For this table we took 12 crystals that contain gold and ran SevenNet-l3i5 calculations in SevenNet to get their maximum zone-centre phonon frequency without LO shift, density and formation energy. Mean atomic mass was taken straight from the formula rather than from the calculations.

```
crystal,mean atomic mass (u),"max. phonon at Γ, no LO shift (cm⁻¹)",density (g/cm³),formation energy (eV/atom)
Li2Al3AuO6 (C2/m),32.32,722,5.091,-2.3481
AgAu2Pd (P-6m2),152.06,165,14.485,-0.0557
In8CdAu (C222),122.79,127,7.651,-0.0651
Ni7Au (P4/mmm),75.98,256,10.752,0.0635
Hf2InAuO6 (P4/mmm),76.48,714,9.352,-2.0561
Au2C3I (R-3m),92.81,815,9.924,1.7002
NiAuSn4 (P4/mmm),121.75,114,8.542,-0.1371
AlAuHgO4 (R3m),69.79,645,8.881,-0.9589
Sr2CuAuO4 (C2/m),62.47,559,6.589,-1.5775
InCoAu2Sb (P3m1),137.89,166,10.825,0.1762
Zn2Fe3Au (P-3m1),82.54,209,9.982,0.0226
InAuSe2 (R-3m),117.43,125,8.521,-0.1722
```

Looking down the maximum zone-centre phonon frequency without LO shift column, Au2C3I came out on top with 815 cm⁻¹, while NiAuSn4 was at the other end with 114 cm⁻¹. When we lined up mean atomic mass against maximum zone-centre phonon frequency without LO shift, the crystals with a higher mean atomic mass mostly had a lower maximum zone-centre phonon frequency without LO shift, though not in every case. Take Au2C3I and Sr2CuAuO4. Au2C3I had a higher mean atomic mass (92.81 u vs. 62.47 u) but a higher maximum zone-centre phonon frequency without LO shift (815 cm⁻¹ vs. 559 cm⁻¹), which went against the trend. Likewise, when we put AgAu2Pd next to NiAuSn4, AgAu2Pd had the higher mean atomic mass at 152.06 u compared with 121.75 u, but for maximum zone-centre phonon frequency without LO shift it was the other way round from what the trend suggested, with 165 cm⁻¹ for AgAu2Pd being higher than 114 cm⁻¹ for NiAuSn4. For Ni7Au and Hf2InAuO6 the mean atomic mass was practically the same (75.98 u and 76.48 u), while the maximum zone-centre phonon frequency without LO shift was not, with 256 cm⁻¹ for Ni7Au and 714 cm⁻¹ for Hf2InAuO6. The 4 crystals that contain oxygen had a mean maximum zone-centre phonon frequency without LO shift of 660 cm⁻¹, compared with 247 cm⁻¹ for the others.